### The change in volume per atom and distance to the site's neighbours of point defects in crystals that contain phosphorus

Below are the change in volume per atom and distance to the site's neighbours of 11 point defects in crystals that contain phosphorus. All values come from calculations with PET-OMat-S in UPET 0.3.1.

```
crystal       crystal structure                                              defect  change in volume (%)  mean distance to neighbours (Å)
NbP                     WC type  12.5% Cr, +1.5% biaxial strain in the (0001) plane                −1.495                             2.48
Ti2PBr                    P-6m2    11.1% Se, +2% biaxial strain in the (0001) plane                −1.255                             2.71
TiCrP                     P-62m                                            11.1% As                 1.371                             2.38
GaAlP2                      R3m                          Hg-doped, cell of 32 atoms                 1.411                             2.52
KMnP                     P4/nmm   12.5% Rb, −1.5% biaxial strain in the (001) plane                 1.468                             3.38
Ga2AsP                      R3m                          Sb-doped, cell of 28 atoms                 1.798                             2.60
Ti2PN                      R-3m                                              25% Se                 1.803                             2.59
AlGaIn2As2P2               Fmm2                          Sn-doped, cell of 32 atoms                 1.847                             2.62
Ga3InP4                     R3m                          Te-doped, cell of 32 atoms                 2.310                             2.75
SrCuP                  P6_3/mmc                                              25% Cd                 6.375                             2.43
B7P2N5                      R3m                                            14.3% Si                 7.359                             2.01
```

No clear connection between the change in volume per atom and the distance to the site's neighbours can be read from this table. The distance to the site's neighbours ranges from 2.01 Å for B7P2N5 with 14.3% Si to 3.38 Å for KMnP with 12.5% Rb.